### Crystals that contain sulfur compared by band gaps

Here we compare band gaps for 10 crystals that contain sulfur. The values come from calculations with LDA, run in the unnamed plane-wave code. The calculations do not give the mean atomic mass. It follows directly from the formula.

```
crystal            band gap (eV)  mean atomic mass (u)
MoS2 (P-6m2)                0.96                 53.36
TiS2 (CdI2 type)            0.00                 37.33
ZnS (zinc blende)           2.13                 48.72
MgS (zinc blende)           3.36                 28.18
GeS2 (I-42d)                2.08                 45.58
PbS (rock salt)             0.06                119.63
SrSO4 (F-43m)               3.72                 30.61
Sn2S3 (Pnma)                0.29                 66.72
Co3Sn2S2 (R-3m)             0.00                 68.33
MgS (Cm)                    2.81                 28.18
```

Look at band gap and mean atomic mass side by side. A larger band gap usually comes with a lower mean atomic mass. MoS2 goes against this. Its band gap is larger than that of TiS2, 0.96 eV against 0.00 eV. Yet its mean atomic mass is higher: 53.36 u against 37.33 u.